**Calculated maximum zone-centre phonon frequency without LO shift, minimum optical phonon frequency and volume per atom for crystals that contain tin**

Below are the maximum zone-centre phonon frequency without LO shift, minimum optical phonon frequency and volume per atom of 10 crystals that contain tin. The calculations used PBE as implemented in GPAW 26.7.0. The column for mean atomic mass comes from the formula, not from the calculations.

```
crystal          structure  max. phonon at Γ, no LO shift (cm⁻¹)  min. optical phonon at Γ (cm⁻¹)  mean atomic mass (u)  volume per atom (Å³)
Si5SnC6               P31m                                   847                              188                    28                  11.4
SnO2                  Pbcn                                   681                              134                    50                  12.2
BaSnN3    cubic perovskite                                   604                              118                    60                  15.8
NaScSn        half-Heusler                                   246                              104                    62                  26.0
V3Sn                 Pm-3n                                   251                               87                    68                  15.3
Li2CuSn            Heusler                                   366                               73                    49                  15.8
Cs2SnBr6             Fm-3m                                   196                               22                    96                  39.5
K2SnCl6              Fm-3m                                   292                              -42                    46                  29.5
GeSnSe2               R-3m                                   151                              -65                    87                  25.1
SnClF               P4/nmm                                   277                              -79                    58                  20.3
```

There is a tendency for the maximum zone-centre phonon frequency without LO shift to be lower when the volume per atom is larger. K2SnCl6 and V3Sn go against this tendency. K2SnCl6 has the larger volume per atom (29.5 Å³ against 15.3 Å³), yet its maximum zone-centre phonon frequency without LO shift is higher: 292 cm⁻¹ against 251 cm⁻¹. Of all entries, Cs2SnBr6 has the largest volume per atom (39.5 Å³) and Si5SnC6 the smallest volume per atom (11.4 Å³).

Expect PBE to give slightly larger volumes than measured and, as a result, slightly lower densities. Negative values in the phonon table mark imaginary frequencies. Such a frequency shows that the structure, as given, is not stable.